### Volume per atom and elastic constant C12 of crystals that contain lithium

Below you find the volume per atom and elastic constant C12 of 7 crystals that contain lithium. None of these values were measured. They were calculated with MACE-MPA-0 in MACE 0.3.16.

```
crystal,structure,volume per atom (Å³),C12 (GPa)
BaLiBi,P-6m2,34.61,12.05
BaLi4N2,I4_1/amd,15.18,16.98
LiBr,rock salt,21.11,18.05
LiSnPb,P6_3/mmc,26.95,56.52
Li2TaAsO6,R-3,10.00,58.57
LiTaNbAgO6,R3,12.04,61.88
LiSn2BiO6,R3,12.97,87.50
```

The elastic constant C12 is highest for LiSn2BiO6. Its value is 87.50 GPa. The elastic constant C12 is lowest for BaLiBi. Its value is 12.05 GPa. The elastic constant C12 and the volume per atom tend to move in opposite directions. Where the elastic constant C12 is higher, the volume per atom is usually smaller. A few crystals may not follow this.

Not every crystal follows this trend. Compare LiSnPb with BaLi4N2. LiSnPb has the higher elastic constant C12 of the two, 56.52 GPa against 16.98 GPa. Yet its volume per atom is larger, 26.95 Å³ against 15.18 Å³. Let us compare averages. The 3 crystals that contain oxygen have a mean elastic constant C12 of 69.32 GPa. The rest have a mean elastic constant C12 of 25.90 GPa.